Data set of defect formation energy and maximum gap near the Fermi level for point defects in crystals that contain sulfur

For 7 point defects in crystals that contain sulfur, the table reports the defect formation energy and maximum gap near the Fermi level. These are calculated values: GPAW was used with PBE+D3(BJ) throughout.

```
crystal,crystal structure,defect,defect formation energy (eV),max. gap near the Fermi level (eV)
HfS2,CdI2 type,"Hf vacancy, +1.5% biaxial strain in the (0001) plane, cell of 26 atoms",7.252,1.2
BiSCl,Pnma,"Bi interstitial, cell of 25 atoms",2.266,1.0
HfSnS4,P-3m1,"S vacancy (next to 3 Sn), cell of 23 atoms",1.930,0.5
Hf3Se2S4,P3m1,"Se-on-S antisite (site 3 of 4), cell of 36 atoms",0.588,0.4
GaIn3Se3S,P3m1,"In-on-Ga antisite, cell of 32 atoms",0.082,0.4
W3MoSe6S2,P3m1,"Mo-on-W antisite (site 3 of 3), cell of 36 atoms",-0.289,0.6
TaReMo2S8,Pmm2,"Ta-on-Mo antisite (site 2 of 2), cell of 24 atoms",-0.479,0.3
```

Looking at the maximum gap near the Fermi level and the defect formation energy side by side, the two tend to rise together. Compare the Mo-on-W antisite in W3MoSe6S2 with the Se-on-S antisite in Hf3Se2S4. Although the Mo-on-W antisite in W3MoSe6S2 has the larger maximum gap near the Fermi level (0.6 eV, against 0.4 eV for the Se-on-S antisite in Hf3Se2S4), its defect formation energy of -0.289 eV is lower than the 0.588 eV of the Se-on-S antisite in Hf3Se2S4. The maximum gap near the Fermi level ranges from 0.3 eV for the Ta-on-Mo antisite in TaReMo2S8 to 1.2 eV for the Hf vacancy in HfS2. For all defects, the charge is zero and the energy is based on exchanging atoms with the pure elements.